**Calculated density and volume per atom of crystals of four elements**

The table below gives the density and volume per atom of 9 crystals of four elements, calculated with r2SCAN+D3(BJ) in the unnamed code. I should add that the mean atomic mass comes from the formula, not from the calculations.

| crystal | density (g/cm³) | volume per atom (Å³) | mean atomic mass (u) |
|---|---|---|---|
| Ti2TeSe2S (P3m1) | 5.009 | 22.8 | 68.9 |
| Hf4TiTa3Si8 (Pmm2) | 9.715 | 16.3 | 95.6 |
| Ga5SbTe7Se2 (P3m1) | 6.312 | 26.7 | 101.4 |
| SrZrAl2O6 (P4/mmm) | 5.510 | 9.9 | 32.9 |
| ZnCd3TeSe3 (R3m) | 5.644 | 28.2 | 95.9 |
| Bi3SbTe3Se3 (Cm) | 7.209 | 31.5 | 136.8 |
| AlGa2In3P6 (C2) | 4.263 | 22.6 | 58.1 |
| LiLaTi2O6 (P4/mmm) | 4.878 | 11.5 | 33.8 |
| MgBiSbO6 (P4_2nm) | 7.027 | 11.8 | 50.1 |

The mean atomic mass and the volume per atom tend to rise together: crystals with a higher mean atomic mass mostly show a larger volume per atom. This does not hold for Hf4TiTa3Si8 and Ti2TeSe2S. The mean atomic mass of Hf4TiTa3Si8 is higher, at 95.6 u against 68.9 u, but its volume per atom is smaller, at 16.3 Å³ against 22.8 Å³. The volume per atom is largest for Bi3SbTe3Se3 and smallest for SrZrAl2O6, at 31.5 Å³ and 9.9 Å³. The mean atomic mass is 95.6 u for Hf4TiTa3Si8 and 95.9 u for ZnCd3TeSe3, practically the same. The volume per atom, by contrast, is 16.3 Å³ and 28.2 Å³ respectively.